### Calculated elastic constant C44 and elastic constant C11 of crystals that contain hafnium

For 14 crystals that contain hafnium, the elastic constant C44 and elastic constant C11 were calculated with SevenNet-0 using SevenNet and are given below.

| crystal | structure | C44 (GPa) | C11 (GPa) |
|---|---|---|---|
| ZrHfSiGeO8 | I-4m2 | 76.70 | 356.49 |
| ZrHfN2 | P-3m1 | 100.46 | 387.72 |
| Hf2TiC3 | I4/mmm | 118.21 | 455.56 |
| Hf2Co | antifluorite | 0.69 | 197.58 |
| BaHfO2F2 | R3m | 60.82 | 137.32 |
| HfGe5N8 | F-43m | 108.72 | 294.34 |
| CaHfO2F2 | R3m | 69.94 | 216.08 |
| HfNi2Sb | Heusler | 22.08 | 152.06 |
| Hf5Al2C3 | R-3m | 60.30 | 225.55 |
| HfTiN2 | P4/mmm | 69.96 | 444.00 |
| HfCdN2 | P3m1 | 27.40 | 250.86 |
| Zr4HfS10 | I4/m | 16.28 | 188.81 |
| HfTiCN | I-4m2 | 105.38 | 550.99 |
| KLaHf2O6 | P4/mmm | 72.21 | 306.78 |

A general tendency is observed for the elastic constant C11 and the elastic constant C44 to rise together. The tendency is not followed by HfTiN2 and HfGe5N8. Although the elastic constant C11 of HfTiN2 is higher (444.00 GPa against 294.34 GPa), its elastic constant C44 is lower than that of HfGe5N8 (69.96 GPa against 108.72 GPa).

The elastic constant C44 ranges from 0.69 GPa for Hf2Co to 118.21 GPa for Hf2TiC3. Crystals that contain titanium, 3 in number, average 97.85 GPa in elastic constant C44, while the remaining crystals average 55.96 GPa.